Here we collect 11 point defects in crystals that contain oxygen and their maximum gap near the Fermi level and substitution energy. Every value was calculated with r2SCAN, using VASP.

```
crystal  crystal structure                      defect  max. gap near the Fermi level (eV)  substitution energy (eV)
Zn3CdO4                 Pm  Mg-doped, cell of 32 atoms                               0.884                      −2.5
Ta2O5                 Pbam  Zr-doped, cell of 28 atoms                               3.338                       1.1
CaMoO4              I4_1/a   V-doped, cell of 48 atoms                               3.517                       1.4
GaInO3                 R3c  Ge-doped, cell of 40 atoms                               2.154                       2.1
Sn2SeO3               R-3m  As-doped, cell of 24 atoms                               0.885                       2.2
NbInO4                P2/c  Cd-doped, cell of 24 atoms                               3.674                       3.4
LaTaO4              P2_1/c  Mo-doped, cell of 24 atoms                               2.120                       4.0
SrTiO3              I4/mcm  Ge-doped, cell of 40 atoms                               2.370                       4.8
BaTiO3                 R3m   N-doped, cell of 35 atoms                               1.255                       5.2
ScBiO3                 R3c  Pb-doped, cell of 30 atoms                               1.640                       8.0
ZrO2              P4_2/nmc  Cd-doped, cell of 48 atoms                               4.279                      11.7
```

In terms of maximum gap near the Fermi level, Mg-doped Zn3CdO4 sits at the low end with 0.884 eV and Cd-doped ZrO2 at the high end with 4.279 eV. The maximum gap near the Fermi level and the substitution energy show no obvious trend against each other in this set. Defects are treated as neutral throughout, and their energies are for atoms exchanged with the pure elements.